**Table: minimum optical phonon frequency, volume per atom and maximum zone-centre phonon frequency without LO shift for crystals of space group I-4m2 that contain oxygen**

The table lists minimum optical phonon frequency, volume per atom and maximum zone-centre phonon frequency without LO shift for 10 crystals of space group I-4m2 that contain oxygen, calculated with PET-OMat-S in UPET.

```
crystal    min. optical phonon at Γ (cm⁻¹)  volume per atom (Å³)  max. phonon at Γ, no LO shift (cm⁻¹)
CdCo2O3                              79.04                  13.7                                 480.3
ErVO4                              −452.72                  13.6                                 680.2
HfVO4                              −132.12                  12.8                                 655.1
LiLaV2O7                           −228.10                  12.2                                 946.1
Hf2WSiO8                            −90.18                  12.2                                 916.1
TaSi2BiO8                           107.49                  11.8                                1020.8
GaCu4AsO8                            99.86                  11.6                                 687.5
VSi2BiO8                            121.51                  11.4                                1013.8
TiSiO4                              237.97                  10.3                                 774.0
Li2FeCuO4                           179.01                   8.9                                 540.9
```

Sorting by minimum optical phonon frequency roughly reverses the order by volume per atom: the higher the minimum optical phonon frequency, the smaller the volume per atom, on the whole. Compare CdCo2O3 with LiLaV2O7: the minimum optical phonon frequency of CdCo2O3 is higher at 79.04 cm⁻¹ (against −228.10 cm⁻¹), but its volume per atom of 13.7 Å³ is larger than the 12.2 Å³ of LiLaV2O7. The largest volume per atom belongs to CdCo2O3 (13.7 Å³), the smallest to Li2FeCuO4 (8.9 Å³). A negative value in the table stands for an imaginary frequency. Any imaginary frequency shows that the structure is not stable in this form. Calculations like these leave open whether each crystal can actually be made. Some are purely hypothetical.